Listed below are 17 crystals that contain mercury with their minimum direct gaps, as obtained from HSE06@PBE calculations in GPAW 26.7.0. All structures had been relaxed with PBEsol before these calculations. The mean atomic mass is not a calculated result. It follows from the chemical formula.

```
crystal      structure  minimum direct gap (eV)  mean atomic mass (u)
Mg3HgF8           Pmmm                    5.142                 35.46
KYHg2Cl8            Cm                    3.571                 67.73
CsHgAs3O6           R3                    3.069                 59.48
Hg6Si2O7          C2/m                    2.553                 91.45
Mg5HgS6           P3m1                    2.403                 42.87
MgZn3Hg2S6          Cm                    1.960                 67.83
HgPtO2          P2_1/c                    1.840                106.92
AlInHgTe4          I-4                    1.667                121.83
Cd4HgS5             Cm                    1.647                 81.05
Ba2In2HgO6        R-3m                    1.640                 72.81
Zn3HgTe4        P6_3mc                    1.585                113.39
Cd6HgPbSe8          Pm                    1.534                107.13
Zn3CdHgTe5          Cm                    1.448                114.71
MgCd2HgTe4          Pm                    1.431                120.01
Cd7HgTe8            Cm                    1.270                125.52
Zn2HgTe2Se       I-4m2                    1.066                110.92
Hg3PbTe2Se2         Cm                    1.026                152.76
```

The minimum direct gap is largest for Mg3HgF8 (5.142 eV) and smallest for Hg3PbTe2Se2 (1.026 eV). The table shows a tendency for the minimum direct gap to be smaller in crystals whose mean atomic mass is higher. Against the trend, AlInHgTe4, although its mean atomic mass (121.83 u) is higher than that of Cd6HgPbSe8 (107.13 u), has a minimum direct gap of 1.667 eV, which is larger than the 1.534 eV of Cd6HgPbSe8.